The table lists the minimum direct gaps of 8 crystals that contain aluminium, calculated with PBE+D3 in Quantum ESPRESSO 7.5. The calculations start from structures already relaxed with PBE+D3(BJ). The formula alone fixes the mean atomic mass, so it is not a calculated result.

| crystal | structure | minimum direct gap (eV) | mean atomic mass (u) |
|---|---|---|---|
| AlGa3B4P4N4 | P-6m2 | 0.464 | 28.71 |
| Al2PN | P-6m2 | 0.624 | 24.74 |
| AlB3P2N2 | Imm2 | 1.680 | 18.67 |
| Ga3AlN4 | Pmm2 | 1.820 | 36.52 |
| Al2BAsN4 | Cm | 1.828 | 24.47 |
| Al4Se3S | P3m1 | 2.199 | 47.11 |
| AlB5N6 | R32 | 3.786 | 13.76 |
| AlCl3 | C2/m | 5.179 | 33.33 |

The table reveals no clear link between the minimum direct gap and the mean atomic mass. We split the table: the 3 crystals that contain phosphorus average 0.923 eV in minimum direct gap, the others 2.962 eV. Whether every one of these crystals can be made remains open, since calculations of this kind do not show it. Some exist only on paper.